# Computed minimum direct gaps of crystals of space group R3m

The following table gives the minimum direct gaps for 8 crystals of space group R3m. These values come from HSE06@PBE calculations carried out in GPAW. The calculations start from structures previously relaxed with PBE+D3(BJ). Mean atomic masses are obtained from the formula and are not results of the calculations. Calculations of this kind do not show whether all of these crystals can be made, and some exist only on paper.

| crystal | minimum direct gap (eV) | mean atomic mass (u) |
|---|---|---|
| LiInPCl | 2.2 | 47 |
| Mg2PI | 2.0 | 52 |
| K4PbCS | 1.8 | 58 |
| GeSnP2 | 1.5 | 63 |
| CdPbTeSe | 1.4 | 132 |
| ZnPbTeSe | 1.3 | 120 |
| HgPbTeSe | 1.2 | 154 |
| GePbAsP | 1.0 | 96 |

Where the mean atomic mass is higher, the minimum direct gap is usually smaller. The trend does not hold for CdPbTeSe and GePbAsP. Although the mean atomic mass of CdPbTeSe is higher (132 u compared with 96 u), its minimum direct gap is larger, at 1.4 eV against 1.0 eV.

Separating the 5 crystals that contain lead from the rest gives a mean minimum direct gap of 1.3 eV for this group and 1.9 eV for the remainder. The minimum direct gap spans from 1.0 eV for GePbAsP to 2.2 eV for LiInPCl.